Table of distance to the site's neighbours, substitution energy and change in volume per atom for boron-doped crystals

I calculated the distance to the site's neighbours, substitution energy and change in volume per atom of 11 boron-doped crystals with MACE-MPA-0, using MACE, and collect the results in the table below.

```
crystal     crystal structure                     defect  mean distance to neighbours (Å)  substitution energy (eV)  change in volume (%)
NbVC2                   P-6m2  B-doped, cell of 36 atoms                           2.1889                     -0.03                  0.58
TiTaC2                   R-3m  B-doped, cell of 28 atoms                           2.2435                      0.61                  0.85
TiNbInC                 P-6m2  B-doped, cell of 32 atoms                           2.2252                      0.79                  0.50
Si4SnC5                    Cm  B-doped, cell of 30 atoms                           1.9367                      0.94                  1.03
ScTaC2                   R-3m  B-doped, cell of 28 atoms                           2.3217                      1.22                  0.94
Cu2ZnSnSe4              I-42m  B-doped, cell of 32 atoms                           2.1512                      1.41                 -4.47
LiAgOs2O6                 R32  B-doped, cell of 40 atoms                           2.0943                      2.34                  1.48
MgHfSi2O7                  C2  B-doped, cell of 33 atoms                           1.4937                      2.80                 -1.99
Ti8CN3                  P-4m2  B-doped, cell of 24 atoms                           2.1470                      3.06                  1.30
Ti2N                 I4_1/amd  B-doped, cell of 30 atoms                           2.1465                      3.11                  1.07
ZnBeTe2                 I-42d  B-doped, cell of 32 atoms                           2.3959                      3.13                 -2.82
```

The distances to the site's neighbours and substitution energies in the table do not vary together in any evident manner. I find a mean substitution energy of 1.10 eV for the 6 crystals that contain carbon, and of 2.56 eV for the rest. The substitution energy ranges from -0.03 eV for B-doped NbVC2 to 3.13 eV for B-doped ZnBeTe2. I considered neutral defects only, with energies given relative to the pure elements as the reservoirs for added or removed atoms.